Below we give the band gap, formation energy and effective electron mass for 10 crystals of space group Pmm2 that contain oxygen, as calculated with PBE in SIESTA. Unlike the other columns, the mean atomic mass is not a calculated result. It follows from the formula alone. Measured band gaps are usually larger than those that PBE gives.

<table>
<tr><th>crystal</th><th>mean atomic mass (u)</th><th>band gap (eV)</th><th>formation energy (eV/atom)</th><th>electron mass (mₑ)</th></tr>
<tr><td>ZrHf2TiO8</td><td>52.0</td><td>2.3</td><td>-3.35</td><td>1.27</td></tr>
<tr><td>BaZr2GeO6</td><td>48.8</td><td>3.1</td><td>-2.97</td><td>1.00</td></tr>
<tr><td>CaZr2PbO6</td><td>52.6</td><td>3.2</td><td>-2.89</td><td>0.91</td></tr>
<tr><td>KLaHf2O6</td><td>63.1</td><td>3.5</td><td>-3.43</td><td>0.71</td></tr>
<tr><td>SrCaHf2O6</td><td>58.1</td><td>3.6</td><td>-3.37</td><td>0.64</td></tr>
<tr><td>NbPb2BiO6</td><td>81.2</td><td>1.6</td><td>-1.74</td><td>0.56</td></tr>
<tr><td>Ba2SrZr3O9</td><td>52.0</td><td>3.1</td><td>-3.41</td><td>0.52</td></tr>
<tr><td>LiAgGeO3</td><td>39.2</td><td>0.3</td><td>-1.31</td><td>0.41</td></tr>
<tr><td>ZrHf2SiO8</td><td>50.4</td><td>1.6</td><td>-3.00</td><td>0.40</td></tr>
<tr><td>RbYSeO</td><td>67.3</td><td>0.8</td><td>-2.10</td><td>0.39</td></tr>
</table>

The formation energy and the band gap run in opposite directions: where the formation energy is higher, the band gap is usually smaller. The trend does not hold for CaZr2PbO6 and ZrHf2TiO8. Although the formation energy of CaZr2PbO6 is higher (-2.89 eV/atom against -3.35 eV/atom), its band gap is larger (3.2 eV against 2.3 eV). The table spans band gap values between 0.3 eV, for LiAgGeO3, and 3.6 eV, for SrCaHf2O6. Although the formation energy of BaZr2GeO6 (-2.97 eV/atom) is close to that of ZrHf2SiO8 (-3.00 eV/atom), their band gap differs clearly, at 3.1 eV and 1.6 eV.